**Calculated band gap, formation energy and mean nearest-neighbour distance for crystals of space group P2_1/c**

The table below lists the band gap, formation energy and mean nearest-neighbour distance of 7 crystals of space group P2_1/c, calculated with PBEsol in VASP 6.6.1. Unlike the other columns, the mean atomic mass was not calculated. It is fixed by the formula of each crystal.

```
crystal   band gap (eV)  formation energy (eV/atom)  mean nearest-neighbour distance (Å)  mean atomic mass (u)
IrRuSe4           0.000                      -0.390                                2.453                 101.5
Na2Zn2S3          2.054                      -0.901                                2.431                  39.0
PdPtAs4           0.000                      -0.455                                2.453                 100.2
MgNiTe4           0.000                      -0.326                                2.630                  98.9
MgAs4             0.000                      -0.192                                2.484                  64.8
SnSe2O6           3.231                      -1.134                                1.761                  41.4
LiCdN             0.000                       0.006                                2.078                  44.5
```

If the crystals are compared in pairs, the one with the larger mean nearest-neighbour distance usually has the smaller band gap. Na2Zn2S3 and LiCdN go against this tendency. The mean nearest-neighbour distance is larger for Na2Zn2S3 (2.431 Å) than for LiCdN (2.078 Å), whereas the band gap of Na2Zn2S3, 2.054 eV, is larger than that of LiCdN, 0.000 eV. Compare IrRuSe4 and Na2Zn2S3. Their mean nearest-neighbour distances are close, 2.453 Å and 2.431 Å, yet their band gaps are not: 0.000 eV for IrRuSe4 against 2.054 eV for Na2Zn2S3. As is usual for PBEsol, the calculated band gaps are likely to be smaller than measured ones.